The table below lists the mean nearest-neighbour distance and work function of 10 films that contain platinum, all calculated with PBEsol in Quantum ESPRESSO.

| crystal | crystal structure | film | mean nearest-neighbour distance (Å) | work function (eV) |
|---|---|---|---|---|
| ZnPt3(111) | Cu3Au type | 4.5 Å | 2.6895 | 5.4 |
| Al2Pt(110) | antifluorite | 12.5 Å | 2.5181 | 4.6 |
| Pt2SiGe(100) | Pmn2_1 | 7.3 Å | 2.4005 | 4.9 |
| PdPtSi2(010) | Pmc2_1 | 18.0 Å | 2.4048 | 4.8 |
| ZnCdPt2(110) | – | 8 Å, Cd at the surface | 2.6414 | 4.7 |
| Al5NiCuPt2(11-20) | P3m1 | 6.1 Å | 2.4246 | 4.6 |
| Al4Ni3Pt(100) | Cmmm | 8.7 Å | 2.4631 | 4.3 |
| LiZn2CdPt4(110) | – | 8 Å, Li at the surface | 2.6003 | 4.4 |
| PtSn4(110) | Ccce | 5.6 Å | 2.6765 | 4.4 |
| PdPt3Mo2(110) | Pmm2 | 9.0 Å | 2.6276 | 5.3 |

- Reading down the work function column, ZnPt3(111) has the largest value at 5.4 eV, and Al4Ni3Pt(100) has the smallest at 4.3 eV.
- The mean nearest-neighbour distance and the work function do not seem to follow each other here in any clear way.
- If we pick out the 3 crystals that contain aluminium, their mean work function is 4.5 eV, compared with 4.8 eV for the remaining ones.